### Mean nearest-neighbour distance, density and formation energy for a set of crystals of two elements

The table below lists the mean nearest-neighbour distance, density and formation energy of 11 crystals of two elements, calculated with SevenNet-0 in SevenNet 0.13.0. Keep in mind that the mean atomic mass comes from the formula alone, not from the calculations.

| crystal | structure | mean nearest-neighbour distance (Å) | mean atomic mass (u) | density (g/cm³) | formation energy (eV/atom) |
|---|---|---|---|---|---|
| InPd | R-3m | 2.810 | 110.6 | 9.74 | -0.43 |
| Al5Ni | Cmmm | 2.696 | 32.3 | 3.56 | -0.14 |
| MnFe | P4/mmm | 2.437 | 55.4 | 8.75 | 0.03 |
| In4Au | Ccce | 2.871 | 131.2 | 8.52 | -0.13 |
| HfO2 | Pnma | 2.135 | 70.2 | 11.51 | -3.46 |
| RhRu | CsCl type | 2.632 | 102.0 | 12.06 | 0.13 |
| CaPb3 | Cu3Au type | 3.503 | 165.4 | 9.04 | -0.33 |
| InSb | R-3m | 3.067 | 118.3 | 6.81 | -0.01 |
| CuAu3 | Cu3Au type | 2.864 | 163.6 | 16.35 | -0.01 |
| MoN | P6_3/mmc | 2.181 | 55.0 | 8.93 | -0.44 |
| Fe3Co2 | R-3m | 2.418 | 57.1 | 8.41 | -0.06 |

The mean nearest-neighbour distance ranges from 2.135 Å for HfO2 to 3.503 Å for CaPb3. In most cases, the crystal with the higher mean atomic mass also has the larger mean nearest-neighbour distance. Compare HfO2 and Al5Ni: HfO2 has a higher mean atomic mass, 70.2 u against 32.3 u, and still its mean nearest-neighbour distance of 2.135 Å is smaller than the 2.696 Å of Al5Ni.